For 8 crystals that contain gallium, the volume per atom and band gap given below were calculated with LDA using SIESTA.

| crystal | volume per atom (Å³) | band gap (eV) |
|---|---|---|
| GaBAs2 (R3m) | 17.885 | 0.493 |
| AlGa4Sb3N2 (R3m) | 20.653 | 0.000 |
| AlGaHgSe2 (C2/m) | 25.660 | 0.959 |
| Ga4Se3S3 (P2/m) | 19.856 | 0.000 |
| AlGaIn4P6 (Cm) | 23.322 | 1.060 |
| Ga3P2N (Cmc2_1) | 16.434 | 1.530 |
| Al4Ga4Sb5As3 (P3m1) | 26.193 | 0.000 |
| Ga2In2AsP3 (R3m) | 23.129 | 0.252 |

Across the table, volume per atom does not follow band gap in any evident way. The mean band gap is 0.947 eV for the 3 crystals that contain phosphorus and 0.290 eV for the remainder.